Point defects in crystals that contain nickel: maximum shift of a host atom, defect formation energy and outward shift of the neighbours

Listed here are 16 point defects in crystals that contain nickel with their maximum shift of a host atom, defect formation energy and outward shift of the neighbours, all calculated at the PET-MAD-S 1.6 level using UPET 0.3.1.

| crystal | crystal structure | defect | max. shift of a host atom (Å) | defect formation energy (eV) | mean outward shift of neighbours (Å) |
|---|---|---|---|---|---|
| NiMoP2 | P6_3/mmc | Mo-on-P antisite, cell of 32 atoms | 0.30 | 3.27 | 0.17 |
| LaYNi2C4 | Pmm2 | Y vacancy, cell of 31 atoms | 0.26 | 3.24 | 0.15 |
| CaNi2 | cubic Laves | Ni vacancy, cell of 23 atoms | 0.11 | 1.30 | 0.08 |
| Co3Ni2Si10 | R-3m | Si vacancy (site 3 of 5), cell of 44 atoms | 0.09 | 1.21 | 0.05 |
| LuNi2B2C | I4/mmm | C vacancy, cell of 29 atoms | 0.08 | 1.11 | 0.04 |
| ZrZnNi4 | F-43m | Zr-on-Zn antisite, cell of 24 atoms | 0.11 | -0.10 | 0.02 |
| GaNi | CsCl type | Ga vacancy, cell of 31 atoms | 0.08 | 1.28 | 0.02 |
| NiAg2Sn | P4/nmm | Ag-on-Sn antisite, cell of 32 atoms | 0.07 | 0.54 | 0.01 |
| Ti2CoNiSi8 | Cmmm | Si-on-Ti antisite, cell of 24 atoms | 0.03 | 3.58 | 0.00 |
| Ni2B | I4/mcm | B vacancy, cell of 23 atoms | 0.04 | 1.19 | 0.00 |
| Ni3PtSi4 | R3 | Si-on-Pt antisite, cell of 32 atoms | 0.21 | 3.01 | -0.01 |
| NiB | Cmcm | Ni vacancy, cell of 23 atoms | 0.08 | 1.25 | -0.01 |
| Al6CoNiCu2 | P3m1 | Al vacancy (next to 6 Al, 4 Cu and 1 Ni), cell of 29 atoms | 0.09 | 2.23 | -0.02 |
| NiPd2PtSi4 | Pm | Pd vacancy (next to 2 Pd, 2 Pt and 6 Si), cell of 31 atoms | 0.27 | 2.12 | -0.08 |
| CoNiSi2As2 | R3m | As vacancy (next to 3 Co, 1 Ni and 6 Si), cell of 23 atoms | 0.20 | 0.41 | -0.08 |
| NiSi | P2_13 | Ni vacancy, cell of 31 atoms | 0.19 | 0.25 | -0.09 |

The maximum shift of a host atom and the defect formation energy do not appear to be related here in any clear way. Of the crystals listed, 3 contain boron. Their mean maximum shift of a host atom is 0.07 Å, compared with 0.15 Å for the rest. The Mo-on-P antisite in NiMoP2 has the largest maximum shift of a host atom in the table (0.30 Å), and the Si-on-Ti antisite in Ti2CoNiSi8 the smallest maximum shift of a host atom (0.03 Å).

Defect energies refer to neutral defects, with atoms exchanged with the pure elements.